**On the elastic constant C11 and minimum optical phonon frequency of crystals of space group P-6m2**

This table collects calculated values of elastic constant C11 and minimum optical phonon frequency for 13 crystals of space group P-6m2. The calculations used MACE-MPA-0 as implemented in MACE 0.3.16.

| crystal | C11 (GPa) | min. optical phonon at Γ (cm⁻¹) |
|---|---|---|
| ZnCo3NiCu3 | 258.79 | 84.5 |
| LuCo4Ni | 251.62 | 73.2 |
| Ti12TlCd2Sn | 142.55 | 64.7 |
| ZrHf5N6 | 474.16 | 60.3 |
| Zn3Pt | 129.06 | 60.2 |
| In2Ni3Ag | 166.37 | 52.3 |
| K3ICl2 | 26.43 | 47.8 |
| Zn4Bi3Sb | 56.29 | 27.8 |
| CaCdAsBr | 55.26 | 26.4 |
| HfCo6Si2Ge4 | 294.82 | -45.6 |
| Pd8SiGe3 | 166.43 | -59.3 |
| In2CdSnO6 | 184.30 | -151.5 |
| In2CdGeO6 | 188.05 | -155.8 |

The elastic constant C11 and the minimum optical phonon frequency show no clear relation in this table. The 3 crystals that contain germanium have a mean minimum optical phonon frequency of -86.9 cm⁻¹. The others average 34.6 cm⁻¹. Of all crystals in the table, ZnCo3NiCu3 has the highest minimum optical phonon frequency, at 84.5 cm⁻¹. The lowest minimum optical phonon frequency belongs to In2CdGeO6, at -155.8 cm⁻¹.

By convention, the table reports imaginary phonon frequencies with a negative sign. Any negative entry therefore marks the structure as unstable in this form.